**Minimum direct gaps across crystals that contain antimony**

Below are minimum direct gaps of 6 crystals that contain antimony. None of the values is measured. They were computed in ABINIT with WC. The geometries are r2SCAN-relaxed. The mean atomic mass column needs no calculation. The formula alone fixes it.

| crystal | structure | mean atomic mass (u) | minimum direct gap (eV) |
|---|---|---|---|
| Li3SbS3 | R-3 | 34 | 2.207 |
| MgSiSb2O8 | Amm2 | 35 | 1.258 |
| Na2Mg2SbP | P4mm | 41 | 0.856 |
| Al2InSbP2 | Imm2 | 59 | 0.237 |
| Cs2Mg2SbP | P4mm | 78 | 1.055 |
| Al2GaSb3 | I-4m2 | 81 | 0.628 |

For minimum direct gap, Li3SbS3 leads with 2.207 eV. Al2InSbP2 comes last with 0.237 eV. The trend is negative. A larger minimum direct gap usually comes with a lower mean atomic mass. Cs2Mg2SbP and Na2Mg2SbP form an exception. Cs2Mg2SbP has a larger minimum direct gap (1.055 eV against 0.856 eV). Its mean atomic mass is higher all the same (78 u against 41 u). Of the crystals listed, 3 contain phosphorus. On average, their minimum direct gap is 0.716 eV. For the others it is 1.364 eV.